Each row gives the calculated volume per atom and shear modulus for one of 10 crystals that contain nitrogen. The calculations used SevenNet-l3i5, run in SevenNet. These calculations leave open whether every crystal listed can be made. Some are known only on paper.

\begin{tabular}{lrr}
\hline
crystal & volume per atom (Å³) & shear modulus (GPa) \\
\hline
Zr5CN4 (I4/mmm) & 12.48 & 126 \\
InAlN2 (P-4m2) & 13.10 & 76 \\
ZrTi2TaN4 (C2/m) & 10.52 & 111 \\
GaInAsN (I2\_12\_12\_1) & 19.04 & 26 \\
YSc2In2N5 (P1) & 12.85 & 89 \\
ScN (zinc blende) & 14.66 & 46 \\
Sc2Co2N3Cl3 (P-6m2) & 15.76 & 19 \\
GaAl3N4 (P-43m) & 10.89 & 107 \\
TaNbN2 (Ama2) & 11.03 & 189 \\
Ti2TaNb2N5 (C2/m) & 10.41 & 97 \\
\hline
\end{tabular}

The largest volume per atom in the table belongs to GaInAsN (19.04 Å³), the smallest to Ti2TaNb2N5 (10.41 Å³). A higher shear modulus generally goes with a smaller volume per atom. Compare Zr5CN4 and Ti2TaNb2N5. The shear modulus is higher for Zr5CN4 (126 GPa) than for Ti2TaNb2N5 (97 GPa), while the volume per atom is larger for Zr5CN4 (12.48 Å³) than for Ti2TaNb2N5 (10.41 Å³). Likewise, the shear modulus of TaNbN2 is higher than that of ZrTi2TaN4 (189 GPa against 111 GPa), but its volume per atom, at 11.03 Å³, is larger than that of ZrTi2TaN4 (10.52 Å³). Crystals that contain tantalum, 3 in number, show a mean volume per atom of 10.65 Å³, while the others show 14.11 Å³.